Listed below are the gap between filled and empty levels and defect formation energy of 12 point defects in crystals that contain oxygen. All values are calculated, with PBEsol as the method and Quantum ESPRESSO 7.5 as the program.

```
crystal,crystal structure,defect,gap between filled and empty levels (eV),defect formation energy (eV)
MgGaInO4,R3m,"O vacancy (next to 3 In and 1 Mg), cell of 27 atoms",1.1,4.6
LiCoO2,R-3m,"H interstitial, cell of 29 atoms",0.0,1.5
SiPbO3,cubic perovskite,"Si-on-Pb antisite, cell of 40 atoms",1.6,1.5
Mn2O3,Ia-3,"Mn vacancy (site 1 of 2), cell of 39 atoms",0.1,2.0
GeSnO4,Pmn2_1,"Sn-on-Ge antisite, cell of 24 atoms",1.3,0.1
SiO2,P3_121,"Si vacancy, cell of 26 atoms",0.2,7.7
Zn3CdO4,P3m1,"Li interstitial, cell of 33 atoms",0.0,-1.3
HfTi2VO8,Pm,"O vacancy (site 8 of 8), cell of 23 atoms",0.1,5.9
BaSr2Ti3O9,P-3m1,"Sr vacancy, cell of 29 atoms",0.0,9.0
GaInCu2O4,P-3m1,"O vacancy (next to 1 Cu), cell of 31 atoms",0.9,3.9
MgO,wurtzite,"O interstitial, cell of 37 atoms",3.2,1.4
Li16TaNbP8O,R3,"Li vacancy (site 3 of 8), cell of 26 atoms",0.0,2.2
```

The values of defect formation energy are bounded by those of the Sr vacancy in BaSr2Ti3O9 and the Li interstitial in Zn3CdO4, at 9.0 eV and −1.3 eV respectively. The values of defect formation energy and gap between filled and empty levels do not appear to be related in any systematic way here.